For 8 films that contain gold, the density of states near the Fermi level, work function, surface energy and mean nearest-neighbour distance were computed at the PBE level in VASP and are listed here.

```
crystal         crystal structure    film  DOS within 0.2 eV of the Fermi level (states/eV per atom)  work function (eV)  surface energy (J/m²)  mean nearest-neighbour distance (Å)
SrAu2(11-20)               P6/mmm   4.8 Å                                                       0.27                4.40                   0.70                                 3.01
Ag2Au(10-11)            CdI2 type  12.0 Å                                                       0.30                4.68                   0.71                                 2.90
Au5Pt(100)                   C2/m   7.1 Å                                                       0.44                5.26                   0.80                                 2.89
AgAu(110)                  P4/mmm   8.2 Å                                                       0.29                4.60                   0.85                                 2.89
NiAuSn2(11-20)              P-3m1   8.4 Å                                                       0.73                4.49                   0.86                                 2.62
LuInAu2(110)              Heusler   9.8 Å                                                       0.54                4.11                   0.88                                 2.97
Au3Pd(100)                   C2/m   4.7 Å                                                       0.44                5.38                   0.92                                 2.85
CoAuSi4(11-20)               R-3m   5.9 Å                                                       0.45                4.82                   1.05                                 2.31
```

In most cases, the crystals with the higher surface energy also showed the higher density of states near the Fermi level. The trend did not hold for Au3Pd(100) and NiAuSn2(11-20): Au3Pd(100) had the higher surface energy (0.92 J/m², against 0.86 J/m² for NiAuSn2(11-20)), but its density of states near the Fermi level, 0.44 states/eV per atom, was lower than that of NiAuSn2(11-20), 0.73 states/eV per atom. A similar surface energy did not mean a similar density of states near the Fermi level: AgAu(110) had 0.85 J/m² and 0.29 states/eV per atom, NiAuSn2(11-20) had 0.86 J/m² and 0.73 states/eV per atom.